Mean nearest-neighbour distance, minimum direct gap and density of selected crystals that contain arsenic

Using GPAW 26.7.0 at the r2SCAN level, the mean nearest-neighbour distance, minimum direct gap and density were obtained for 9 crystals that contain arsenic. They are listed below. The mean atomic mass needs no calculation beyond the formula itself.

```
crystal     structure  mean nearest-neighbour distance (Å)  minimum direct gap (eV)  mean atomic mass (u)  density (g/cm³)
AlGa3AsP3         R3m                               2.3850                     1.68                 50.50             3.97
Al3InAs2P2       Pmm2                               2.4298                     1.73                 50.94             3.69
AlInAsP           R3m                               2.4351                     1.70                 61.92             4.24
RuAs2            Pnnm                               2.4559                     0.93                 83.64             8.23
Al3InAs4        P-43m                               2.4880                     1.88                 61.93             4.26
GaIn2As2P        P3m1                               2.5142                     0.31                 80.03             5.18
CsZn4AsP2      P4/mmm                               2.5946                     0.46                 66.41             5.00
CaCuAs       P6_3/mmc                               2.6454                     0.87                 59.52             4.95
NaYAsBr        P4/mmm                               2.8845                     0.23                 66.68             4.40
```

On the whole, the mean nearest-neighbour distance is smaller where the minimum direct gap is larger. Al3InAs4 and AlGa3AsP3 go against this: Al3InAs4 has the larger minimum direct gap (1.88 eV against 1.68 eV), yet its mean nearest-neighbour distance is larger (2.4880 Å against 2.3850 Å). The tendency also fails for CaCuAs and GaIn2As2P. Although CaCuAs has the larger minimum direct gap of the two (0.87 eV, against 0.31 eV for GaIn2As2P), its mean nearest-neighbour distance is larger: 2.6454 Å as opposed to 2.5142 Å. Splitting the table, the 4 crystals that contain aluminium average 1.75 eV in minimum direct gap, while the others average 0.56 eV.